The outward shift of the neighbours and maximum shift of a host atom of point defects in crystals that contain lithium

Here are the outward shift of the neighbours and maximum shift of a host atom I calculated for 18 point defects in crystals that contain lithium, using PBE as implemented in GPAW.

| crystal | crystal structure | defect | mean outward shift of neighbours (Å) | max. shift of a host atom (Å) |
|---|---|---|---|---|
| SrLi3GaTe4 | P-43m | Ga-on-Te antisite, cell of 36 atoms | 0.531 | 0.94 |
| Li3Be4AgP4 | I4mm | Be-on-P antisite (site 3 of 3), cell of 24 atoms | 0.005 | 0.54 |
| Li2Mg3As2S | P4/mmm | As vacancy, cell of 31 atoms | 0.174 | 0.42 |
| Li5PCl2 | P2/m | Li vacancy (site 1 of 5), cell of 31 atoms | -0.101 | 0.34 |
| SrLi4 | P6_3/mmc | Li vacancy (next to 12 Li), cell of 29 atoms | -0.080 | 0.32 |
| LiMn2InTe4 | I-42m | In-on-Mn antisite, cell of 32 atoms | 0.194 | 0.20 |
| Li2S | Immm | Li-on-S antisite, +3.6% biaxial strain in the (110) plane, cell of 24 atoms | 0.172 | 0.19 |
| Li3Bi | Fm-3m | Bi vacancy, cell of 31 atoms | -0.091 | 0.19 |
| SrLi2HfGe2 | P-62m | Ge-on-Li antisite, cell of 36 atoms | 0.039 | 0.17 |
| Li4PbSe2I2 | P4/mmm | Pb-on-I antisite (4-fold site), cell of 36 atoms | -0.077 | 0.15 |
| LiZn3 | P6_3/mmc | Zn vacancy, cell of 23 atoms | -0.021 | 0.13 |
| Li2Be2GeS | P4mm | Be-on-Ge antisite, cell of 24 atoms | -0.080 | 0.10 |
| LiPt | WC type | Li vacancy, cell of 35 atoms | -0.043 | 0.10 |
| LiPb | CsCl type | Li vacancy, cell of 31 atoms | -0.086 | 0.09 |
| LiNbS2 | P6_3/mmc | Li-on-Nb antisite, cell of 32 atoms | 0.016 | 0.08 |
| Li3In | I4/mmm | Li vacancy (site 2 of 2), cell of 31 atoms | -0.046 | 0.07 |
| Li | hcp | Li vacancy, cell of 47 atoms | -0.030 | 0.06 |
| Li2ReCl6 | – | Li vacancy, sheet, cell of 35 atoms | 0.051 | 0.06 |

The 3 crystals that contain strontium have a mean maximum shift of a host atom of 0.48 Å, while the others average 0.18 Å. Between the outward shift of the neighbours and the maximum shift of a host atom I can see no clear relation in this table.